## Density, mean nearest-neighbour distance and minimum direct gap of crystals of space group C2/m

For 9 crystals of space group C2/m the density, mean nearest-neighbour distance and minimum direct gap were computed with LDA, using SIESTA 5.4.2, and the results are listed below. The mean atomic mass in the table is not a calculated result. It follows directly from the formula.

```
crystal     density (g/cm³)  mean nearest-neighbour distance (Å)  minimum direct gap (eV)  mean atomic mass (u)
Mg2C3                  2.63                               1.6977                     2.26                  16.9
Ge2OF5                 4.84                               1.8413                     3.59                  32.0
Si3Ge2SnN8             5.68                               1.8536                     1.11                  32.9
NbInO4                 5.35                               1.9378                     3.70                  45.3
ZrO2                   4.72                               1.9935                     4.60                  41.1
Mg5ZnO6                4.26                               2.0873                     4.07                  23.6
MgZn6O7                6.71                               2.0979                     1.59                  37.8
YAl2InN4               6.10                               2.1116                     1.97                  39.2
BiSbS3                 6.16                               2.6046                     0.17                  85.4
```

On the whole, the density goes down as the minimum direct gap goes up: where the minimum direct gap is larger, the density is usually lower. NbInO4 goes against this. Its minimum direct gap is larger than that of Mg2C3 (3.70 eV against 2.26 eV), yet its density is higher (5.35 g/cm³ against 2.63 g/cm³). MgZn6O7 has the highest density, at 6.71 g/cm³, while Mg2C3 has the lowest, at 2.63 g/cm³.